**The density of states near the Fermi level, Fermi velocity and mean nearest-neighbour distance of selected crystals that contain zinc, as calculated**

The table below collects the density of states near the Fermi level, Fermi velocity and mean nearest-neighbour distance for 16 crystals that contain zinc. Every value comes from an LDA calculation carried out in GPAW 26.7.0.

| crystal | DOS within 0.2 eV of the Fermi level (states/eV per atom) | mean Fermi velocity (×10⁵ m/s) | mean nearest-neighbour distance (Å) |
|---|---|---|---|
| ZnAg (Fd-3m) | 0.237 | 14.4 | 2.6762 |
| MgZnCu2 (Heusler) | 0.255 | 12.4 | 2.5530 |
| LiZn (Fd-3m) | 0.293 | 10.3 | 2.5746 |
| LiZn (CsCl type) | 0.294 | 11.1 | 2.5806 |
| MgZnCd2 (Heusler) | 0.302 | 14.0 | 2.8597 |
| LiZn (R-3m) | 0.308 | 10.2 | 2.6413 |
| Zn2TeSe (R-3m) | 0.321 | 6.4 | 2.6646 |
| ZnAlGa (P4mm) | 0.334 | 12.4 | 2.6520 |
| LiZnAl (P4mm) | 0.348 | 9.2 | 2.6973 |
| ZnAlGe (P4mm) | 0.382 | 11.2 | 2.6379 |
| TiZnCu2 (Heusler) | 0.392 | 4.5 | 2.5253 |
| MgZnPd2 (Heusler) | 0.420 | 7.0 | 2.6273 |
| ZnNi (CsCl type) | 0.556 | 5.0 | 2.4283 |
| ZnCuO2 (P3m1) | 0.620 | 2.3 | 1.9124 |
| ZnPt3 (Cu3Au type) | 0.827 | 4.6 | 2.7169 |
| YZn (R-3m) | 1.220 | 3.3 | 2.9417 |

The densities of states near the Fermi level and Fermi velocities in the table broadly move in opposite directions, so that a crystal with a higher density of states near the Fermi level usually has a lower Fermi velocity. Set against LiZn (Fd-3m), ZnAlGa breaks the pattern: with 0.334 states/eV per atom its density of states near the Fermi level is higher than the 0.293 states/eV per atom of LiZn (Fd-3m), but with 12.4 ×10⁵ m/s its Fermi velocity is higher than the 10.3 ×10⁵ m/s of LiZn (Fd-3m).